Below are 10 sulfur vacancies with their gap between filled and empty levels and outward shift of the neighbours. We computed them with r2SCAN+rVV10, using VASP 6.6.1.

| crystal | crystal structure | defect | gap between filled and empty levels (eV) | mean outward shift of neighbours (Å) |
|---|---|---|---|---|
| ZrSnS4 | P2/m | S vacancy (next to 2 Sn and 1 Zr), cell of 23 atoms | 0.68 | 0.2 |
| Mo4Te3Se3S2 | P3m1 | S vacancy (site 2 of 2), cell of 35 atoms | 0.00 | 0.1 |
| Mo2TeSe2S | P3m1 | S vacancy, cell of 23 atoms | 0.03 | 0.0 |
| W2Te2SeS | P3m1 | S vacancy, cell of 23 atoms | 0.11 | 0.0 |
| TaReMo2S8 | Pmm2 | S vacancy (site 2 of 4), cell of 23 atoms | 0.51 | 0.0 |
| W3MoS8 | Pmm2 | S vacancy (site 4 of 4), cell of 23 atoms | 0.29 | 0.0 |
| WSeS | P-6m2 | S vacancy, cell of 23 atoms | 0.33 | 0.0 |
| PbS | P6_3mc | S vacancy, cell of 35 atoms | 0.30 | -0.1 |
| PdSeS | Pca2_1 | S vacancy, cell of 23 atoms | 0.00 | -0.2 |
| MnC2S2N2 | P-1 | S vacancy, cell of 27 atoms | 2.12 | -0.2 |

Of the crystals, 5 contain selenium. Their mean gap between filled and empty levels is 0.09 eV, against 0.78 eV for the others. We see no clear link between the gap between filled and empty levels and the outward shift of the neighbours here.